Using MACE, the Poisson's ratio, elastic constant C33, Young's modulus and elastic constant C12 of 10 crystals of space group P-4m2 that contain phosphorus were calculated with MACE-MPA-0. The results are set out in the table below.

| crystal | Poisson's ratio | C33 (GPa) | Young's modulus (GPa) | C12 (GPa) |
|---|---|---|---|---|
| Al3BP2N2 | 0.26 | 200.24 | 177.5 | 51 |
| Al2PN | 0.32 | 178.43 | 138.5 | 79 |
| Ga3BP2N2 | 0.27 | 160.95 | 130.9 | 36 |
| Al2AsP | 0.31 | 127.91 | 106.8 | 44 |
| Ga2AsP | 0.27 | 117.66 | 105.7 | 35 |
| ZnSiP2 | 0.30 | 130.00 | 103.5 | 50 |
| AlInP2 | 0.30 | 120.17 | 103.1 | 40 |
| Al3CuP2Se2 | 0.31 | 105.21 | 84.9 | 33 |
| Ga3CuP2Te2 | 0.30 | 90.69 | 73.9 | 29 |
| In4SbAsP2 | 0.33 | 69.01 | 56.8 | 31 |

The Young's modulus ranges from 56.8 GPa for In4SbAsP2 to 177.5 GPa for Al3BP2N2. There is a tendency for Young's modulus and elastic constant C33 to go together: a higher Young's modulus generally comes with a higher elastic constant C33. The tendency has exceptions. One is Al2AsP, which has a higher Young's modulus than ZnSiP2 (106.8 GPa against 103.5 GPa) but an elastic constant C33 of 127.91 GPa, lower than the 130.00 GPa of ZnSiP2. The 3 crystals that contain nitrogen have a mean Young's modulus of 149.0 GPa, the others one of 90.7 GPa.